Computed elastic constant C12 and elastic constant C33 of crystals that contain cadmium

This table holds 13 crystals that contain cadmium. Its columns give the elastic constant C12 and elastic constant C33. All values came from PET-OMat-S calculations in UPET.

\begin{tabular}{lrr}
\hline
crystal & C12 (GPa) & C33 (GPa) \\
\hline
Cd5TeSe4 (I-4m2) & 23.8 & 53.8 \\
Zn4Cd4Te7Se (P3m1) & 30.2 & 76.0 \\
CdFe2Co4Si (R-3m) & 126.9 & 276.3 \\
CdFe3Sn (R3m) & 85.5 & 158.3 \\
VCd2BO6 (R3) & 97.0 & 148.7 \\
CdHgSnSe3 (P3m1) & 43.5 & 53.5 \\
Cd5Hg3Se4S4 (R3m) & 35.2 & 78.3 \\
Cs2CdPbBr2Cl4 (P4/mmm) & 22.3 & 43.9 \\
CdCuO2 (P4/mmm) & 118.8 & 190.6 \\
Ac4CdHgGe2 (R-3m) & 37.6 & 70.6 \\
MgCdNi4O8 (I-4m2) & 50.8 & 163.6 \\
Na5Cd2As3 (I4/mmm) & 13.6 & 45.5 \\
MgCdCo2O4 (P3m1) & 90.5 & 169.8 \\
\hline
\end{tabular}

A higher elastic constant C12 generally went with a higher elastic constant C33. This was a tendency, not a strict rule. Compare CdHgSnSe3 with Zn4Cd4Te7Se. The elastic constant C12 of CdHgSnSe3 was 43.5 GPa, that of Zn4Cd4Te7Se was 30.2 GPa. The elastic constant C33 came to 53.5 GPa and 76.0 GPa. So the elastic constant C33 of CdHgSnSe3 was lower, against the tendency. VCd2BO6 and MgCdNi4O8 also broke the trend. The elastic constant C12 of VCd2BO6 was 97.0 GPa, and that of MgCdNi4O8 was 50.8 GPa. So VCd2BO6 had the higher elastic constant C12. Even so, its elastic constant C33 of 148.7 GPa was lower than the 163.6 GPa of MgCdNi4O8. Among the crystals that contain oxygen, 4 in all, the elastic constant C12 averaged 89.3 GPa. The remaining crystals averaged 46.5 GPa. The elastic constant C12 ranged from 13.6 GPa for Na5Cd2As3 to 126.9 GPa for CdFe2Co4Si.